Below are the bulk modulus and volume per atom of 9 crystals that contain indium. All values come from WC calculations run in SIESTA.

```
crystal     structure  bulk modulus (GPa)  volume per atom (Å³)
In2HgTe4        I-42m                32.8                 34.41
GaInBiAs         Pmm2                47.3                 30.45
InAs         wurtzite                55.4                 28.78
In3SbP2         I-4m2                57.4                 28.72
In2S3            R-3c                77.9                 22.42
Al2GaInSe6         R3                70.5                 22.30
InAu2        P6_3/mmc               138.2                 18.66
InN          wurtzite               121.9                 15.87
InN         rock salt               169.6                 12.80
```

Crystals with a larger volume per atom mostly have a lower bulk modulus. In2S3 departs from this pattern relative to Al2GaInSe6. Its volume per atom is larger, 22.42 Å³ against 22.30 Å³, while its bulk modulus is higher, 77.9 GPa against 70.5 GPa. At 34.41 Å³, the volume per atom of In2HgTe4 is the largest in the table. The smallest is that of InN (rock salt), at 12.80 Å³.